The table below lists the surface energy and mean nearest-neighbour distance of 12 films that contain sulfur. I calculated all values with PBEsol in GPAW 26.7.0.

```
crystal	crystal structure	film	surface energy (J/m²)	mean nearest-neighbour distance (Å)
BeS(10-10)	wurtzite	11.8 Å	0.68	2.05
PdSeS(010)	P2_12_12_1	8.7 Å	0.62	2.27
AgGaS2(110)	I-42d	6.0 Å	0.45	2.30
InCuSeS(010)	Cc	11.9 Å	0.44	2.34
Ga2SeS(100)	Pmn2_1	7.5 Å	0.55	2.35
ZnCdSeS(11-20)	R3m	8.1 Å	0.41	2.36
Cs2LiVS4(100)	Fddd	5.8 Å	0.80	2.46
CdS(110)	zinc blende	8.2 Å	0.43	2.46
Ga3SbS4(100)	I4/mmm	10.8 Å	0.27	2.54
PbS(001)	rock salt	5.9 Å	0.17	2.66
SnPbSeS(11-20)	P3m1	8.1 Å	0.30	2.71
Pb2TeS(110)	P4/mmm	9.4 Å	0.23	2.95
```

Of all entries, Pb2TeS(110) has the largest mean nearest-neighbour distance, at 2.95 Å, and BeS(10-10) the smallest, at 2.05 Å. As a rule, where the mean nearest-neighbour distance is larger, the surface energy is lower. Among the exceptions I count Cs2LiVS4(100) and AgGaS2(110). Here the crystal with the larger mean nearest-neighbour distance, Cs2LiVS4(100) (2.46 Å against 2.30 Å), has the higher surface energy (0.80 J/m² against 0.45 J/m²).